## Crystals of four elements: calculated density, formation energy and band gap

This table covers 10 crystals of four elements. The columns give density, formation energy and band gap, calculated with vdW-DF-cx using SIESTA 5.4.2. No calculation was needed for the mean atomic mass. The formula gives it.

```
crystal             density (g/cm³)  formation energy (eV/atom)  mean atomic mass (u)  band gap (eV)
Ta5NbPtIr (Pmm2)             16.987                     −0.4465                 173.1           0.00
CoNiPdPt (Pmmm)              13.487                      0.0089                 104.8           0.00
Zr2Hf2CN3 (C2/m)             10.276                     −1.9454                  74.2           0.00
ZrSn2Pb3O9 (Pmm2)             8.472                     −1.9687                  72.9           1.37
TaSn2BiO6 (R-3)               8.204                     −1.9725                  72.3           1.88
TiMo4Te6Se4 (P3m1)            7.188                     −0.3365                 100.9           0.00
ZrGe2SnO8 (P-1)               6.470                     −2.1873                  40.3           2.08
LiZrAlPd (F-43m)              6.044                     −0.6145                  57.9           0.79
Zn2Si2As3P (C2)               4.297                     −0.1585                  55.3           1.22
BaAlSiH (P3m1)                3.871                     −0.5845                  48.4           0.62
```

A similar mean atomic mass does not mean a similar band gap. Zr2Hf2CN3 and ZrSn2Pb3O9 have 74.2 u and 72.9 u, but 0.00 eV and 1.37 eV. Sorting by the mean atomic mass roughly sorts the crystals by the band gap in reverse. One exception involves ZrSn2Pb3O9 and BaAlSiH. Of the two, ZrSn2Pb3O9 has the higher mean atomic mass, 72.9 u to 48.4 u. Its band gap, at 1.37 eV, is larger than the 0.62 eV of BaAlSiH. The mean band gap is 1.78 eV among the 3 crystals that contain tin. It is 0.38 eV among the others. The calculations say nothing about whether each crystal can be made. Some are only known on paper.